### Computed Fermi velocity and density of states near the Fermi level of crystals that contain molybdenum

Listed below are the Fermi velocity and density of states near the Fermi level of 12 crystals that contain molybdenum. The values were calculated with VASP 6.6.1 at the r2SCAN level. All calculations were carried out on structures previously relaxed with PBEsol. Mean atomic masses were obtained from the formulae rather than from the calculations.

| crystal | structure | mean Fermi velocity (×10⁵ m/s) | DOS within 0.2 eV of the Fermi level (states/eV per atom) | mean atomic mass (u) |
|---|---|---|---|---|
| NiCuRuMo | F-43m | 2.61 | 1.03 | 79.81 |
| NbMoN2 | P3m1 | 3.32 | 0.56 | 54.22 |
| CrMoN2 | Pmm2 | 3.60 | 0.61 | 43.99 |
| VMoN2 | R-3m | 3.98 | 0.79 | 43.73 |
| RhMo | WC type | 5.09 | 0.89 | 99.43 |
| NbMoN | P3m1 | 5.71 | 0.59 | 67.62 |
| ReMo2 | Fmmm | 6.91 | 0.81 | 126.04 |
| NbW2Mo | Cmm2 | 7.57 | 0.39 | 139.13 |
| WMo | Imma | 7.58 | 0.47 | 139.90 |
| WMo3 | P2/m | 7.74 | 0.52 | 117.92 |
| WMo | P2_1/m | 7.96 | 0.46 | 139.90 |
| NbWMo | Fmm2 | 8.41 | 0.45 | 124.23 |

In most cases, the Fermi velocity is higher where the mean atomic mass is higher. This tendency is not followed by NiCuRuMo and VMoN2. Although the mean atomic mass of NiCuRuMo is higher (79.81 u against 43.73 u), its Fermi velocity of 2.61 ×10⁵ m/s is lower than the 3.98 ×10⁵ m/s of VMoN2.